### Zirconium vacancies: maximum atomic spin moment, defect formation energy and maximum gap near the Fermi level

This table holds 6 zirconium vacancies. For each one it gives the maximum atomic spin moment, defect formation energy and maximum gap near the Fermi level, as calculated with PBE in SIESTA.

| crystal | crystal structure | defect | max. spin moment of an atom (μB) | defect formation energy (eV) | max. gap near the Fermi level (eV) |
|---|---|---|---|---|---|
| Zr3HfO8 | Pmm2 | Zr vacancy (site 1 of 2), cell of 23 atoms | 0.717 | 15.95 | 3.383 |
| ZrHfO4 | P-4m2 | Zr vacancy, cell of 23 atoms | 0.715 | 15.93 | 3.192 |
| Zr3GeO8 | I-42m | Zr vacancy (8-fold site), cell of 23 atoms | 0.554 | 16.59 | 3.726 |
| Zr2SiGeO8 | I-4 | Zr vacancy (site 1 of 2), cell of 23 atoms | 0.729 | 16.05 | 2.978 |
| ZrO2 | P4_2/nmc | Zr vacancy, cell of 23 atoms | 0.676 | 15.88 | 2.987 |
| ZrSiO4 | I4_1/a | Zr vacancy, cell of 23 atoms | 0.573 | 16.40 | 3.478 |

The maximum atomic spin moment ranges from 0.554 μB for the Zr vacancy in Zr3GeO8 to 0.729 μB for the Zr vacancy in Zr2SiGeO8. The table shows a trend. When the maximum gap near the Fermi level is larger, the maximum atomic spin moment is mostly smaller. The Zr vacancy in ZrO2 and the Zr vacancy in Zr3HfO8 are a counterexample. With 3.383 eV against 2.987 eV, the Zr vacancy in Zr3HfO8 has the larger maximum gap near the Fermi level. But its maximum atomic spin moment is larger: 0.717 μB, against 0.676 μB for the Zr vacancy in ZrO2.